Table of outward shift of the neighbours, defect formation energy and density of states near the Fermi level for point defects in crystals that contain zirconium

Listed here are 20 point defects in crystals that contain zirconium and their outward shift of the neighbours, defect formation energy and density of states near the Fermi level, each value calculated by VASP 6.6.1 with r2SCAN.

| crystal | crystal structure | defect | mean outward shift of neighbours (Å) | defect formation energy (eV) | DOS within 0.4 eV of the Fermi level (states/eV per atom) |
|---|---|---|---|---|---|
| ZrFe2 | cubic Laves | Zr-on-Fe antisite, cell of 24 atoms | 0.073 | 2.1 | 0.631 |
| ZrZn | CsCl type | Zr vacancy, cell of 31 atoms | -0.081 | 2.4 | 0.573 |
| Zr4Co7Si6 | Im-3m | Zr vacancy, cell of 33 atoms | -0.079 | 4.1 | 0.441 |
| ZrHfTa2Si4 | Pmm2 | Hf-on-Ta antisite (site 1 of 2), cell of 32 atoms | 0.041 | -0.3 | 0.434 |
| ZrNbO4 | P-4m2 | Zr-on-Nb antisite, cell of 24 atoms | 0.027 | -3.6 | 0.408 |
| Zr2AlC | P6_3/mmc | Al vacancy, cell of 31 atoms | -0.003 | 2.5 | 0.402 |
| ZrTi2N3 | P-3m1 | Zr-on-Ti antisite, cell of 24 atoms | 0.057 | 0.2 | 0.362 |
| Zr4GeSb7 | Pm | Sb vacancy (site 2 of 7), cell of 23 atoms | 0.025 | 2.4 | 0.346 |
| Zr2HfTiN4 | P4/mmm | Hf-on-Ti antisite, cell of 32 atoms | -0.011 | -0.3 | 0.336 |
| ZrHfNbN3 | I4mm | Nb-on-Hf antisite, cell of 30 atoms | 0.052 | 1.8 | 0.310 |
| Zr2Ti3N5 | C2/m | Zr vacancy, cell of 29 atoms | 0.050 | 2.5 | 0.305 |
| ZrHfTi2Si8 | Pm | Ti vacancy (site 2 of 2), cell of 23 atoms | -0.072 | 3.3 | 0.279 |
| ZrTaC2 | R-3m | Ta-on-Zr antisite, cell of 28 atoms | -0.051 | 1.0 | 0.270 |
| ZrTa4C5 | R-3m | Zr vacancy, cell of 39 atoms | 0.063 | 5.9 | 0.263 |
| Sr2ZrRuO6 | I4/m | O vacancy (6-fold site), cell of 29 atoms | -0.065 | 5.1 | 0.242 |
| ZrTi2C3 | P-3m1 | C vacancy (next to 3 Ti and 3 Zr), cell of 23 atoms | 0.071 | 1.3 | 0.224 |
| Zr2TaC3 | P-3m1 | Zr-on-Ta antisite, cell of 24 atoms | 0.050 | -0.6 | 0.204 |
| Zr3TiC4 | Pm-3m | C vacancy (next to 6 Zr), cell of 31 atoms | 0.065 | 1.5 | 0.184 |
| Zr2HfCN2 | P3m1 | Zr vacancy (next to 6 N), cell of 23 atoms | 0.115 | 3.1 | 0.175 |
| Zr2Hf2C3N | R3m | C-on-N antisite, cell of 32 atoms | -0.014 | 1.9 | 0.135 |

In this set, outward shift of the neighbours does not follow defect formation energy in any clear way. The highest defect formation energy belongs to the Zr vacancy in ZrTa4C5 (5.9 eV), the lowest defect formation energy to the Zr-on-Nb antisite in ZrNbO4 (-3.6 eV).

Neutral defects only. Energies assume exchange of atoms with the pure elements.